Crystals that contain copper: volume per atom and density

Below are 8 crystals that contain copper with their volume per atom and density. The values come from PET-OMat-S calculations run in UPET. The mean atomic mass is not a calculated result. It follows from the chemical formula.

```
crystal,structure,mean atomic mass (u),volume per atom (Å³),density (g/cm³)
Cu3TeS3Cl,R3m,56.23,20.41,4.6
Cu6SeS5,P3m1,51.71,17.56,4.9
Cd2Cu3AgSn2Se8,C2,87.03,26.17,5.5
CrCuTe2,P4/mmm,92.69,22.06,7.0
NiCu3,Cmmm,62.33,11.47,9.0
CuAg3,I4/mmm,96.79,16.38,9.8
Cu3Pb,Pmmn,99.46,16.13,10.2
CuIr3,Cu3Au type,160.05,14.11,18.8
```

Cd2Cu3AgSn2Se8 has the largest volume per atom in the table, 26.17 Å³. The smallest volume per atom belongs to NiCu3, at 11.47 Å³. The density mostly runs against the volume per atom. A larger volume per atom usually comes with a lower density.

Not every crystal fits. Cd2Cu3AgSn2Se8 has the larger volume per atom (26.17 Å³, against 20.41 Å³ for Cu3TeS3Cl) but the higher density (5.5 g/cm³, against 4.6 g/cm³). Per atom, Cd2Cu3AgSn2Se8 occupies more space than Cu3TeS3Cl. It is still the denser of the two, since its atoms weigh 87.03 u on average, while those of Cu3TeS3Cl weigh 56.23 u.